Band gap and effective electron mass for crystals that contain rubidium

The data set covers 14 crystals that contain rubidium. For each crystal it gives band gap and effective electron mass, calculated with r2SCAN using VASP. The crystal structures were relaxed with PBE before these calculations.

| crystal | band gap (eV) | electron mass (mₑ) |
|---|---|---|
| CsRbTiCl6 (F-43m) | 2.5 | 3.37 |
| Rb3NbO8 (I-42m) | 3.3 | 2.48 |
| CsRbScInF6 (F-43m) | 4.4 | 1.00 |
| CsRbSnCl6 (F-43m) | 3.0 | 0.64 |
| RbLiSO4 (P6_3) | 5.9 | 0.57 |
| CsRbP2H4O8 (Pm) | 5.6 | 0.50 |
| RbInSiO4 (P6_3) | 3.3 | 0.48 |
| CsRbNa4B2O6 (Pmm2) | 3.7 | 0.45 |
| Rb5ICl4 (P4/mmm) | 4.4 | 0.44 |
| RbPb2IO6 (Fm-3m) | 2.3 | 0.42 |
| RbAlO2 (Fd-3m) | 4.1 | 0.40 |
| RbAlO2 (Pna2_1) | 4.4 | 0.39 |
| Rb2BaSrBr6 (P2_1/c) | 5.0 | 0.38 |
| Rb2SnI3Br3 (Fmm2) | 0.8 | 0.33 |

The effective electron mass ranges from 0.33 mₑ for Rb2SnI3Br3 to 3.37 mₑ for CsRbTiCl6. The effective electron mass does not follow the band gap in any clear way here. The mean effective electron mass is 1.48 mₑ for the 3 crystals that contain chlorine. For the remaining crystals it is 0.67 mₑ.